# Young's modulus, density and Poisson's ratio of crystals that contain rhodium

I calculated the Young's modulus, density and Poisson's ratio of 12 crystals that contain rhodium with r2SCAN, using VASP, and the values are collected in the table below.

| crystal | Young's modulus (GPa) | density (g/cm³) | Poisson's ratio |
|---|---|---|---|
| NbRh (P4/mmm) | 221.4 | 10.4 | 0.35 |
| MgRh (CsCl type) | 169.0 | 7.2 | 0.28 |
| AuRh3 (Cu3Au type) | 233.2 | 14.3 | 0.34 |
| Rh2Sb (antifluorite) | 153.7 | 10.1 | 0.36 |
| Rh2As (antifluorite) | 206.7 | 10.1 | 0.34 |
| Rh2Bi (antifluorite) | 102.9 | 11.8 | 0.38 |
| Al4RhRu3 (Im-3m) | 299.8 | 8.0 | 0.27 |
| Au3Rh (Cu3Au type) | 64.7 | 17.4 | 0.44 |
| Al2RhRu (P4/mmm) | 326.2 | 8.1 | 0.25 |
| YRh3B (Pm-3m) | 241.3 | 9.3 | 0.30 |
| RhPb (R-3m) | 78.8 | 13.1 | 0.39 |
| ScRh (CsCl type) | 155.4 | 7.4 | 0.33 |

I get the highest Poisson's ratio for Au3Rh (0.44) and the lowest Poisson's ratio for Al2RhRu (0.25). I see a general trend: a higher Young's modulus usually comes with a lower Poisson's ratio. NbRh and ScRh don't fit the trend. Although NbRh has the higher Young's modulus (221.4 GPa versus 155.4 GPa), its Poisson's ratio is higher: 0.35 against 0.33.